For this table we took 10 crystals that contain cadmium and ran PBE+D3(BJ) calculations in CP2K to get their effective hole mass and band gap. All the crystal structures had been relaxed beforehand with PBE, and those were the structures the calculations used.

| crystal | hole mass (mₑ) | band gap (eV) |
|---|---|---|
| Zn3CdTe2Se2 (Cmm2) | 0.17 | 0.616 |
| ZnCdSn2O6 (R3) | 2.71 | 1.051 |
| ZnCd3Te3Se (R3m) | 0.18 | 0.562 |
| MgCd4Se5 (R3m) | 0.22 | 0.710 |
| MgZn2Cd3O6 (Cm) | 0.30 | 0.371 |
| MgCdSn2O6 (R3) | 2.32 | 1.577 |
| Cd4SeS3 (R3m) | 0.31 | 0.627 |
| ZnCd3Te2Se2 (Cmm2) | 0.15 | 0.462 |
| Mg2ZnCd4HgTe8 (Imm2) | 0.15 | 0.592 |
| Mg3CdTe2Se2 (Cmm2) | 0.33 | 1.309 |

- We saw band gap follow effective hole mass in the main, so that a larger effective hole mass usually went with a larger band gap.
- One exception was MgZn2Cd3O6 against Zn3CdTe2Se2. MgZn2Cd3O6 had the larger effective hole mass (0.30 mₑ against 0.17 mₑ), yet its band gap was smaller, 0.371 eV against 0.616 eV.
- When we split the table, the 3 crystals that contain oxygen averaged an effective hole mass of 1.78 mₑ and the rest one of 0.22 mₑ.

Band gaps calculated with PBE+D3(BJ) are usually smaller than measured ones.